Crystals of space group Pbcm, calculated band gap on the k-point mesh, volume per atom, net spin moment per atom and formation energy

We calculated band gap on the k-point mesh, volume per atom, net spin moment per atom and formation energy for 8 crystals of space group Pbcm with PBE+U, using VASP 6.6.1. The table gives the results. Zero stands for any gap under 0.1 eV.

| crystal | gap on the k-point mesh (eV) | volume per atom (Å³) | net moment per atom (μB) | formation energy (eV/atom) |
|---|---|---|---|---|
| EuCrPb3 | 0.00 | 29.5 | 0.807 | 0.077 |
| GdMnSb3 | 0.00 | 24.2 | 0.870 | -0.469 |
| EuLuGa2 | 0.00 | 23.9 | 1.792 | -0.431 |
| CsVO3 | 3.09 | 20.9 | 0.000 | -2.429 |
| GdGaPd | 0.00 | 20.5 | 2.452 | -0.783 |
| RbVO3 | 3.07 | 18.6 | 0.000 | -2.415 |
| NaGdVO4 | 1.86 | 12.8 | 0.000 | -2.916 |
| NaLuVO4 | 1.98 | 12.2 | 0.000 | -2.980 |

Separating the 4 crystals that contain vanadium gives a mean band gap on the k-point mesh of 2.50 eV for them and 0.00 eV for the rest. The band gap on the k-point mesh and the net spin moment per atom largely run against each other: a larger band gap on the k-point mesh usually comes with a smaller net spin moment per atom.